**Data on crystals of space group Cm: density of states near the Fermi level, formation energy and density**

Calculated with PBE in VASP, the density of states near the Fermi level, formation energy and density of 6 crystals of space group Cm are set out below.

| crystal | DOS within 0.2 eV of the Fermi level (states/eV per atom) | formation energy (eV/atom) | density (g/cm³) |
|---|---|---|---|
| TiNb2Mo5 | 0.693 | -0.0995 | 9.1 |
| Nb3Te5Se | 0.606 | -0.4332 | 7.3 |
| Ni3Sn2Bi2 | 0.515 | -0.0945 | 9.9 |
| Si2Ge2SnC | 0.172 | 0.2961 | 4.8 |
| AlIn2As2N | 0.029 | -0.2283 | 5.2 |
| Si2Ge5Sn | 0.018 | 0.0385 | 4.6 |

The highest density in the table belongs to Ni3Sn2Bi2, at 9.9 g/cm³, and the lowest to Si2Ge5Sn, at 4.6 g/cm³. Crystals with a higher density of states near the Fermi level tend to have a higher density as well. The tendency does not hold for TiNb2Mo5 and Ni3Sn2Bi2. Here the crystal with the higher density of states near the Fermi level, TiNb2Mo5 (0.693 states/eV per atom against 0.515 states/eV per atom), has the lower density (9.1 g/cm³ against 9.9 g/cm³).